For 10 sheets that contain platinum, we report the ionisation energy and mean nearest-neighbour distance as obtained from calculations with PBEsol, run in VASP 6.6.1.

| crystal | ionisation energy (eV) | mean nearest-neighbour distance (Å) |
|---|---|---|
| PtSnTe4 | 4.90 | 2.722 |
| Pt3SnS8 | 6.09 | 2.394 |
| Pt3Te2Se2S2 | 5.14 | 2.461 |
| Pt3Se4S2 | 5.86 | 2.440 |
| Zr3PtSe8 | 5.34 | 2.595 |
| HfPtSe2S2 | 5.43 | 2.474 |
| PtSeS | 5.87 | 2.426 |
| ZrHf2PtS8 | 6.20 | 2.459 |
| ZrPtSn2S8 | 6.44 | 2.454 |
| PdPtS4 | 6.29 | 2.370 |

The ionisation energy is highest for ZrPtSn2S8, with 6.44 eV, and lowest for PtSnTe4, with 4.90 eV. As a rule, though not without exceptions, the crystals whose mean nearest-neighbour distance is larger are those whose ionisation energy is lower. An example that runs the other way is ZrPtSn2S8, whose mean nearest-neighbour distance of 2.454 Å is larger than the 2.394 Å of Pt3SnS8, while its ionisation energy, 6.44 eV, is higher than the 6.09 eV found for Pt3SnS8. A further exception is ZrHf2PtS8, which has a larger mean nearest-neighbour distance than Pt3Se4S2 (2.459 Å against 2.440 Å), yet its ionisation energy, at 6.20 eV, is higher than that of Pt3Se4S2, which is 5.86 eV. With mean nearest-neighbour distances of 2.461 Å and 2.454 Å, Pt3Te2Se2S2 and ZrPtSn2S8 are almost alike in this respect, yet their ionisation energies differ clearly, at 5.14 eV and 6.44 eV. Averaged over the 5 crystals that contain selenium, the ionisation energy is 5.53 eV. For the remaining crystals the mean is 5.98 eV.